Crystals of space group I4/mmm that contain tin: band gaps

The table holds calculated band gaps. It covers 7 crystals of space group I4/mmm that contain tin. The calculations used LAK in VASP. The geometries come from an earlier relaxation with PBEsol. Mean atomic mass comes from the chemical formula alone, not from the calculations.

```
crystal        band gap (eV)  mean atomic mass (u)
Sr2SnO4                  3.9                    51
Ba4Zr2SnPbO12            1.9                    62
Ba2SnO4                  3.8                    65
Sn2Pb3O7                 2.9                    81
NaSn2                    0.0                    87
SnPb4S5                  0.4                   111
SnPb4Te5                 0.8                   159
```

Of all entries, Sr2SnO4 has the largest band gap: 3.9 eV. At the other end is NaSn2, with 0.0 eV. In most cases a larger band gap goes with a lower mean atomic mass. This is a tendency, not a law. Not every pair fits. For SnPb4Te5 the band gap is 0.8 eV and the mean atomic mass is 159 u. For NaSn2 they are 0.0 eV and 87 u. The mean atomic mass of SnPb4Te5 is higher, although its band gap is larger.